Results for crystals of space group P-6m2 that contain ruthenium: density, formation energy and volume per atom

The table gives density, formation energy and volume per atom for 10 crystals of space group P-6m2 that contain ruthenium, calculated with PET-OMat-S in UPET.

| crystal | density (g/cm³) | formation energy (eV/atom) | volume per atom (Å³) |
|---|---|---|---|
| TaRuN2 | 12.054 | -0.15 | 10.7 |
| HfRuN2 | 11.417 | -0.24 | 11.2 |
| Co5Ru3 | 10.146 | 0.12 | 12.2 |
| NiIrRu2 | 14.054 | 0.08 | 13.4 |
| NiPtRu2 | 13.892 | 0.15 | 13.6 |
| Al5Co3Ru2 | 6.159 | 0.05 | 13.9 |
| PdRu4Si | 10.669 | 0.17 | 14.0 |
| Ru3Si2 | 8.045 | -0.12 | 14.8 |
| Al6NiRu | 4.433 | -0.43 | 15.1 |
| Al2Ru3 | 7.557 | -0.10 | 15.7 |

At the top of the range in volume per atom stands Al2Ru3, with 15.7 Å³. At the bottom stands TaRuN2, with 10.7 Å³. On the whole, the volume per atom is smaller where the density is higher.

NiIrRu2 and TaRuN2 are an exception. The density of NiIrRu2, 14.054 g/cm³, exceeds that of TaRuN2, 12.054 g/cm³, yet the volume per atom of NiIrRu2 is larger: 13.4 Å³ against 10.7 Å³. Mean atomic mass explains it. For NiIrRu2 it is 113.26 u, for TaRuN2 only 77.51 u. Since density is this mass divided by the volume per atom, NiIrRu2 ends up denser even with its larger volume per atom.